This table gives calculated values of the change in volume per atom and distance to the site's neighbours for 9 point defects in crystals that contain silicon. The calculations used PET-OMat-S and were carried out in UPET 0.3.1.

| crystal | crystal structure | defect | change in volume (%) | mean distance to neighbours (Å) |
|---|---|---|---|---|
| TiSiC2 | P3m1 | 25% B | 5.68 | 2.11 |
| LaMnSi | P4/nmm | 12.5% In | 3.28 | 2.69 |
| Hf3Si3N8 | R3 | 6.25% C | 1.13 | 1.90 |
| SiGe | P2_1/m | Bi-doped, +2% biaxial strain in the (001) plane, cell of 32 atoms | 1.12 | 2.71 |
| HfSiC2 | P3m1 | Al-doped, cell of 32 atoms | 0.76 | 2.09 |
| PdPtSi2 | P2_1/m | 25% Al, −2% biaxial strain in the (100) plane | 0.55 | 2.62 |
| Si2Ge3Pb | Cm | 12.5% Al | 0.52 | 2.50 |
| SiC | C2/m | Ga-doped, cell of 72 atoms | 0.35 | 2.03 |
| CoSi | P2_13 | 25% Fe | 0.23 | 2.54 |

- In the present set, the distance to the site's neighbours offers no clear indication of the change in volume per atom.
- Although the distance to the site's neighbours of TiSiC2 with 25% B (2.11 Å) is close to that of Al-doped HfSiC2 (2.09 Å), the two crystals differ markedly in change in volume per atom: 5.68 % against 0.76 %.
- The distance to the site's neighbours ranges from 1.90 Å for Hf3Si3N8 with 6.25% C to 2.71 Å for Bi-doped SiGe.